**Calculated mean nearest-neighbour distance and density of crystals that contain barium**

For 8 crystals that contain barium, the mean nearest-neighbour distance and density were calculated with MACE-MPA-0+D3(BJ), using MACE, and are collected in the following table. The column with the mean atomic mass is given by the formula alone and is not a calculated result.

\begin{tabular}{lrrr}
\hline
crystal & mean atomic mass (u) & mean nearest-neighbour distance (Å) & density (g/cm³) \\
\hline
BaSe2 (C2/c) & 98.4 & 2.768 & 5.004 \\
Ba3SnO5 (I4/mcm) & 67.9 & 2.310 & 6.012 \\
BaSrZr2O6 (Cmcm) & 50.3 & 2.237 & 5.702 \\
BaSrZr2O6 (I-42m) & 50.3 & 2.236 & 5.708 \\
BaSc2HfO6 (R32) & 50.2 & 2.065 & 6.313 \\
Ba3ZrTi2O9 (Cmmm) & 49.5 & 2.164 & 6.041 \\
BaSrO4 (Cmmm) & 48.2 & 1.871 & 5.032 \\
BaSrTi2O6 (Cm) & 41.7 & 2.058 & 5.510 \\
\hline
\end{tabular}

The mean nearest-neighbour distance and the mean atomic mass broadly rise together: the crystals with a larger mean nearest-neighbour distance mostly have a higher mean atomic mass. Against this tendency, Ba3ZrTi2O9 has a larger mean nearest-neighbour distance than BaSc2HfO6 (2.164 Å against 2.065 Å) and still a lower mean atomic mass (49.5 u against 50.2 u). The mean nearest-neighbour distance ranges from 1.871 Å for BaSrO4 to 2.768 Å for BaSe2.